### Computed density of states near the Fermi level and Fermi velocity of selected crystals of two elements

Elk 10.4.9 calculations at the PBEsol level gave the density of states near the Fermi level and Fermi velocity of 7 crystals of two elements shown in the table. The mean atomic mass depends only on the formula and is therefore not a calculated result.

<table>
<tr><th>crystal</th><th>DOS within 0.2 eV of the Fermi level (states/eV per atom)</th><th>mean atomic mass (u)</th><th>mean Fermi velocity (×10⁵ m/s)</th></tr>
<tr><td>PtRh (R-3m)</td><td>1.66</td><td>149.00</td><td>4.3</td></tr>
<tr><td>MoH (P4_2/mmc)</td><td>0.54</td><td>48.48</td><td>5.1</td></tr>
<tr><td>W2Mo (I4/mmm)</td><td>0.52</td><td>154.54</td><td>7.3</td></tr>
<tr><td>NaGe2 (CdI2 type)</td><td>0.45</td><td>56.08</td><td>5.1</td></tr>
<tr><td>BePd (CsCl type)</td><td>0.40</td><td>57.72</td><td>5.7</td></tr>
<tr><td>SnP (rock salt)</td><td>0.32</td><td>74.84</td><td>14.0</td></tr>
<tr><td>ScBi (rock salt)</td><td>0.20</td><td>126.97</td><td>6.5</td></tr>
</table>

For most crystals in the table, a higher density of states near the Fermi level corresponds to a lower Fermi velocity. This does not hold for W2Mo and BePd: W2Mo has the higher density of states near the Fermi level of the two, 0.52 states/eV per atom compared with 0.40 states/eV per atom, while its Fermi velocity of 7.3 ×10⁵ m/s is higher than the 5.7 ×10⁵ m/s of BePd. The highest Fermi velocity in the table is that of SnP, 14.0 ×10⁵ m/s, and the lowest is that of PtRh, 4.3 ×10⁵ m/s.